The table holds calculated lattice parameter a and formation energy. It covers 8 crystals of space group P2_13 that contain platinum. The calculations used PET-MAD-S 1.6 in UPET.

| crystal | a (Å) | formation energy (eV/atom) |
|---|---|---|
| AlPt | 4.88 | -1.1061 |
| BaPtGe | 6.81 | -1.0326 |
| MgPt | 5.04 | -0.7546 |
| CaPt | 5.58 | -0.7501 |
| PtSbAs | 6.28 | -0.5385 |
| LiPt | 4.74 | -0.4127 |
| PtBiTe | 6.73 | -0.3786 |
| PtGe | 5.09 | -0.2631 |

BaPtGe has the largest lattice parameter a in the table, 6.81 Å. LiPt has the smallest lattice parameter a, 4.74 Å. The formation energy does not predict the lattice parameter a here. No clear tendency is visible.